For 13 point defects in crystals that contain sulfur, the change in volume per atom, density of states near the Fermi level and distance to the site's neighbours given below were calculated with GFN1-xTB using tblite.

```
crystal,crystal structure,defect,change in volume (%),DOS within 0.4 eV of the Fermi level (states/eV per atom),mean distance to neighbours (Å)
Ti2CuS4,spinel,"Al-doped, cell of 28 atoms",-0.7,1.2,2.2380
Nb3S4,P6_3/m,"N-doped, cell of 28 atoms",-4.4,0.9,2.3453
NbMoS4,P-6m2,"Sc-doped, cell of 24 atoms",0.3,0.4,2.4764
TaW3SeS7,P3m1,4.76% P,-1.2,0.3,2.5135
TaMo3S8,Pmm2,"P-doped, cell of 24 atoms",-1.9,0.3,2.5375
TaW2MoS8,P-6m2,"As-doped, cell of 36 atoms",-1.7,0.3,2.5431
NbW2MoS8,P-6m2,"As-doped, cell of 36 atoms",-1.4,0.4,2.5540
TaMo3Se3S5,Pm,10% Cl,0.5,0.2,2.5887
VWMo2S8,Pmm2,6.25% As,-2.8,0.6,2.5918
Mo6SnS8,R-3,6.25% Se,0.8,0.6,2.5999
TiS,WC type,"Pb-doped, cell of 36 atoms",3.6,2.5,2.7847
TiMoS4,P-6m2,"Sb-doped, cell of 24 atoms",-2.5,0.7,2.8050
ReMo3S8,Pmm2,6.25% Cl,1.7,0.3,2.8501
```

Change in volume per atom and density of states near the Fermi level are not clearly related in these crystals.